**Results for crystals of two elements: volume per atom, density of states near the Fermi level and density**

Here we summarize LDA calculations in VASP 6.6.1 of the volume per atom, density of states near the Fermi level and density for 17 crystals of two elements. Unlike the other columns, the mean atomic mass is taken from the formula rather than calculated.

```
crystal	structure	volume per atom (Å³)	DOS within 0.2 eV of the Fermi level (states/eV per atom)	mean atomic mass (u)	density (g/cm³)
KMg7	P-6m2	24.9	0.474	26.15	1.7
AlP	rock salt	15.8	0.329	28.98	3.1
Al5Ga2	C2/m	16.1	0.374	39.19	4.0
CrP	NiAs type	11.7	0.597	41.48	5.9
MoC	NiAs type	10.1	0.357	53.98	8.8
ZnFe3	Cu3Au type	10.9	0.989	58.23	8.9
ZnCu	R-3m	11.9	0.270	64.46	9.0
Mo2C	P-31m	12.1	0.633	67.97	9.3
GeSe2	CdI2 type	21.5	0.314	76.86	5.9
KSn	Cmcm	37.7	0.464	78.90	3.5
La3Si2	P4/mbm	26.2	1.131	94.58	6.0
WC	P6_3mc	11.7	0.458	97.93	13.9
GdSc	CsCl type	25.5	1.477	101.10	6.6
TaMo7	C2/m	15.4	0.557	106.57	11.5
Hf2C	R-3m	15.6	0.508	123.00	13.1
LiAu8	I4/mmm	16.2	0.268	175.86	18.1
HgBi3	Cu3Au type	28.1	0.634	206.88	12.2
```

In this table, GdSc has the highest density of states near the Fermi level, at 1.477 states/eV per atom, and LiAu8 the lowest, at 0.268 states/eV per atom. We see no clear trend linking the density of states near the Fermi level to the mean atomic mass in this set. Volumes from LDA tend to come out a little smaller than measured ones, which makes the densities a little too high.